Calculated lattice parameters a for crystals of space group P4/nmm that contain carbon

We calculated lattice parameters a for 12 crystals of space group P4/nmm that contain carbon with MACE-MPA-0 in MACE, and the results are collected in the table below. The mean atomic mass in the table is not a calculated result. It follows directly from the formula.

| crystal | mean atomic mass (u) | a (Å) |
|---|---|---|
| NbWC | 96.3 | 3.194 |
| HfTaC2 | 95.9 | 3.217 |
| TaNbC2 | 74.5 | 3.175 |
| ZrHfC2 | 73.4 | 3.316 |
| NbMoC | 67.0 | 3.192 |
| LuNiBC | 64.1 | 3.510 |
| HfTiC2 | 62.6 | 3.205 |
| NbCrC | 52.3 | 3.131 |
| ZrNbC2 | 52.0 | 3.263 |
| YNiBC | 42.6 | 3.589 |
| TiVC | 36.9 | 3.068 |
| CaGeBC | 33.9 | 3.837 |

The largest lattice parameter a in the table belongs to CaGeBC, at 3.837 Å, and the smallest to TiVC, at 3.068 Å. Knowing the mean atomic mass of a crystal here tells you little about its lattice parameter a. The series NbCrC 3.131 Å, NbMoC 3.192 Å, NbWC 3.194 Å swaps one element for the next one down its group, and the lattice parameter a goes up each time. Keep in mind that these calculations cannot show whether all of these crystals can be made. Some of them exist only on paper.